The table lists density and volume per atom for 16 crystals of three elements, calculated with PET-OMat-S in UPET. Mean atomic mass comes from the formula, not from the calculations.

\begin{tabular}{lrrr}
\hline
crystal & density (g/cm³) & volume per atom (Å³) & mean atomic mass (u) \\
\hline
Ta6AlAg (Pm-3) & 14.2 & 17.8 & 152.57 \\
Ni3Cu3Sn2 (Amm2) & 9.2 & 13.6 & 75.52 \\
ScInAg2 (Heusler) & 7.9 & 19.6 & 93.88 \\
Ni2PdSi6 (I4/mmm) & 5.1 & 14.3 & 43.59 \\
Zr3HfS8 (R-3m) & 5.1 & 19.4 & 59.05 \\
AlGa3Sb4 (R3m) & 5.0 & 30.1 & 90.40 \\
PrAl3Cu (I4mm) & 4.9 & 19.3 & 57.08 \\
AlB5As6 (Pm) & 4.7 & 15.5 & 44.21 \\
Mg3ZnSe4 (Pm-3m) & 4.6 & 20.6 & 56.77 \\
Y2Al3Fe (R-3m) & 4.6 & 19.1 & 52.43 \\
MgScGe2 (Amm2) & 4.6 & 19.5 & 53.63 \\
Zr2Si3C5 (R3m) & 4.2 & 12.8 & 32.68 \\
LiNbO3 (Amm2) & 3.8 & 13.0 & 29.57 \\
Al3As2N (I-4m2) & 3.7 & 18.2 & 40.80 \\
Si4GeC3 (Amm2) & 3.6 & 12.8 & 27.63 \\
MgAlB4 (Immm) & 2.9 & 8.9 & 15.75 \\
\hline
\end{tabular}

Of all entries, AlGa3Sb4 has the largest volume per atom (30.1 Å³) and MgAlB4 the smallest (8.9 Å³). A higher mean atomic mass tends to go with a larger volume per atom.

Against this tendency, the mean atomic mass of Ta6AlAg exceeds that of Mg3ZnSe4 (152.57 u against 56.77 u), while its volume per atom is smaller: 17.8 Å³ against 20.6 Å³. A further exception is Ni3Cu3Sn2 against Y2Al3Fe: its mean atomic mass is higher (75.52 u against 52.43 u), but its volume per atom is smaller (13.6 Å³ against 19.1 Å³). The 3 entries that contain silicon average 13.3 Å³ in volume per atom, against 18.0 Å³ for all other entries.